For 6 point defects in crystals that contain zinc, the outward shift of the neighbours, maximum gap near the Fermi level and maximum shift of a host atom were computed at the PBE level with VASP 6.6.1. The results are collected in the table.

```
crystal     crystal structure                                            defect  mean outward shift of neighbours (Å)  max. gap near the Fermi level (eV)  max. shift of a host atom (Å)
Zn4TeSeS2                 R3m         S vacancy (site 2 of 2), cell of 31 atoms                                 −0.03                                0.51                            0.7
MgZnCd2Te4                 Cm               Cd-on-Zn antisite, cell of 32 atoms                                  0.15                                1.03                            0.2
MgZnSn2O6                  R3               Sn-on-Zn antisite, cell of 40 atoms                                  0.20                                1.40                            0.2
MgZnO2                   R-3m        O vacancy (next to 6 Zn), cell of 31 atoms                                 −0.08                                1.40                            0.5
MgZnH4O4                    –  O vacancy (3-fold site), sheet, cell of 19 atoms                                 −0.91                                2.59                            0.9
Mg3Zn2O5                 R-3m                      Zn vacancy, cell of 39 atoms                                  0.09                                2.76                            0.1
```

The outward shift of the neighbours ranges from −0.91 Å for the O vacancy in MgZnH4O4 to 0.20 Å for the Sn-on-Zn antisite in MgZnSn2O6. Crystals with a larger maximum shift of a host atom tend to have a smaller outward shift of the neighbours. Against this trend, the outward shift of the neighbours of the Sn-on-Zn antisite in MgZnSn2O6 (0.20 Å) is larger than that of the Zn vacancy in Mg3Zn2O5 (0.09 Å), even though the maximum shift of a host atom of the Sn-on-Zn antisite in MgZnSn2O6 (0.2 Å) is larger than that of the Zn vacancy in Mg3Zn2O5 (0.1 Å).